This table covers 13 crystals that contain phosphorus. The columns give mean nearest-neighbour distance and density, calculated with optB88-vdW in VASP. The mean atomic mass is not a calculated result. It follows from the formula.

| crystal | structure | mean atomic mass (u) | mean nearest-neighbour distance (Å) | density (g/cm³) |
|---|---|---|---|---|
| Al2PN | P4/mmm | 24.74 | 2.316 | 3.2 |
| Al3Ga3SbP5 | P3m1 | 47.23 | 2.408 | 3.5 |
| AlInAsP | Pmm2 | 61.92 | 2.472 | 4.2 |
| Cd2PCl | P3m1 | 72.81 | 2.564 | 4.3 |
| Ga2PN | P3m1 | 46.11 | 2.087 | 4.8 |
| GaInAsP | Pmm2 | 72.61 | 2.483 | 4.8 |
| Ga2In3As4P | Imm2 | 81.46 | 2.563 | 5.1 |
| Ga2PN | P4/mmm | 46.11 | 2.394 | 5.5 |
| NbP | I4_1md | 61.94 | 2.556 | 6.3 |
| HfCu2P2 | P-3m1 | 73.51 | 2.390 | 7.9 |
| Hf2PC | R-3m | 99.99 | 2.416 | 10.9 |
| TaP | I4_1md | 105.96 | 2.539 | 11.0 |
| Ta2AsP | Pc | 116.95 | 2.568 | 11.5 |

The density is highest for Ta2AsP (11.5 g/cm³) and lowest for Al2PN (3.2 g/cm³). Sorted by mean atomic mass, the crystals show a mostly rising density. A crystal with a higher mean atomic mass usually has a higher density. Compare Cd2PCl and Ga2PN (P4/mmm). For Cd2PCl, the mean atomic mass is 72.81 u, for Ga2PN (P4/mmm) it is 46.11 u. So the mean atomic mass of Cd2PCl is higher. But the density of Cd2PCl, 4.3 g/cm³, is lower than that of Ga2PN (P4/mmm), 5.5 g/cm³. Volume per atom: 28.407 Å³ for Cd2PCl, 13.851 Å³ for Ga2PN (P4/mmm). This difference outweighs the heavier atoms of Cd2PCl. So Cd2PCl is less dense. Density is mean atomic mass over volume per atom. AlInAsP and Ga2PN (P3m1) likewise do not follow the tendency. For AlInAsP, the mean atomic mass is 61.92 u. For Ga2PN (P3m1), it is 46.11 u. The density is 4.2 g/cm³ for AlInAsP and 4.8 g/cm³ for Ga2PN (P3m1). So AlInAsP has the higher mean atomic mass, but its density is lower. Why is AlInAsP less dense than Ga2PN (P3m1), with heavier atoms? Its volume per atom is larger, 24.734 Å³ against 16.056 Å³. Since density is mean atomic mass over volume per atom, this fully explains it. For the 3 crystals that contain aluminium, the density averages 3.6 g/cm³. For the remaining crystals it averages 7.2 g/cm³.